For 6 crystals that contain silver, the mean nearest-neighbour distance, effective electron mass and effective hole mass were calculated with SCAN+rVV10, using VASP, and the results are collected in the following table.

```
crystal	mean nearest-neighbour distance (Å)	electron mass (mₑ)	hole mass (mₑ)
Ag4WMoO8 (F-43m)	1.9734	0.7	2.34
Ag2WO4 (spinel)	1.9806	0.6	2.40
TaAgO3 (cubic perovskite)	2.1364	0.3	1.60
CuAg2PS4 (I-4)	2.2050	0.2	0.86
InAg2BSe4 (I-4)	2.2789	0.1	0.65
CdAg2SiTe4 (I-42m)	2.6254	0.1	0.16
```

Crystals with a larger effective electron mass tend, on the whole, to have a smaller mean nearest-neighbour distance. Of the crystals in the table, 3 contain oxygen. Their mean effective electron mass is 0.5 mₑ, while that of the remaining crystals is 0.1 mₑ.